### Results for films with (110) faces that contain nickel: work function and density of states near the Fermi level

Below are calculated work function and density of states near the Fermi level for 8 films with (110) faces that contain nickel. The values come from LDA calculations run in CP2K. The structures used here come from an earlier relaxation with PBE.

| crystal | crystal structure | film | work function (eV) | DOS within 0.2 eV of the Fermi level (states/eV per atom) |
|---|---|---|---|---|
| NiSi2(110) | fluorite | 3.8 Å | 4.7 | 0.34 |
| AlNiCu(110) | half-Heusler | 3.9 Å | 4.7 | 0.45 |
| AlNi(110) | CsCl type | 18.4 Å | 4.9 | 0.47 |
| Al2CoNi(110) | P4/mmm | 8.2 Å | 4.9 | 0.58 |
| Ga2Ni3Sb2(110) | C2/m | 3.6 Å | 4.6 | 0.60 |
| Ni3Sn4(110) | C2/m | 11.6 Å | 4.6 | 0.65 |
| MnNi2Ge(110) | Heusler | 4.1 Å | 4.2 | 0.68 |
| AlCoNi(110) | half-Heusler | 3.9 Å | 4.5 | 1.32 |

Of the entries, 4 contain aluminium. Their mean work function is 4.8 eV, compared with 4.5 eV for the remainder. Density of states near the Fermi level and work function mostly move in opposite directions in this set. The trend does not hold for AlNi(110) compared with NiSi2(110). With a density of states near the Fermi level of 0.47 states/eV per atom against 0.34 states/eV per atom, AlNi(110) still has the larger work function, 4.9 eV against 4.7 eV.